The band gaps shown here were obtained from LDA calculations in ABINIT 10.8.3 for 9 crystals of space group R-3c. Before these calculations, all structures had been relaxed with PBEsol. Unlike the other columns, the mean atomic mass did not come from the calculations, since it follows from the formula alone.

```
crystal  band gap (eV)  mean atomic mass (u)
Ga2O3             2.75                  37.5
SrSnO3            1.85                  50.9
AlF3              7.66                  21.0
LiPO3             3.66                  17.2
GaF3              4.86                  31.7
InF3              3.98                  43.0
In2O3             1.08                  55.5
ScF3              6.19                  25.5
In2Se3            0.00                  93.3
```

When the crystals were compared, those with a higher mean atomic mass mostly had a smaller band gap. The trend was broken by GaF3 and LiPO3: although the mean atomic mass of GaF3 (31.7 u) was higher than that of LiPO3 (17.2 u), its band gap (4.86 eV) was larger than that of LiPO3 (3.66 eV).